# Computed band gap, formation energy and maximum atomic spin moment: crystals that contain zinc

The table lists the band gap, formation energy and maximum atomic spin moment of 8 crystals that contain zinc, as calculated with PBE in VASP 6.6.1.

| crystal | band gap (eV) | formation energy (eV/atom) | max. spin moment of an atom (μB) |
|---|---|---|---|
| K4MnZnTe4 (I222) | 1.465 | -0.83 | 4.2 |
| ZnFe6HgC2 (Fm-3m) | 0.000 | 0.11 | 1.5 |
| MgZn3CoO5 (Imm2) | 0.000 | -1.42 | 2.6 |
| ZnFe6Ge (P2/m) | 0.000 | 0.05 | 2.5 |
| Sr3ZnFe2O6 (P4/mmm) | 0.000 | -1.93 | 3.0 |
| Mn2ZnAl4Ni (Pmmm) | 0.000 | -0.28 | 2.4 |
| ZnCo3C (Pm-3m) | 0.000 | -0.04 | 0.4 |
| EuZnAlP2 (P2/m) | 0.000 | -0.71 | 6.6 |

A tendency can be seen for the formation energy to be lower in crystals whose maximum atomic spin moment is larger. An exception is found for EuZnAlP2 and MgZn3CoO5: the maximum atomic spin moment of EuZnAlP2 is larger (6.6 μB against 2.6 μB), yet its formation energy is higher (-0.71 eV/atom against -1.42 eV/atom). For ZnFe6HgC2, a formation energy of 0.11 eV/atom is calculated, which is the highest in the table. The lowest formation energy is that of Sr3ZnFe2O6, -1.93 eV/atom.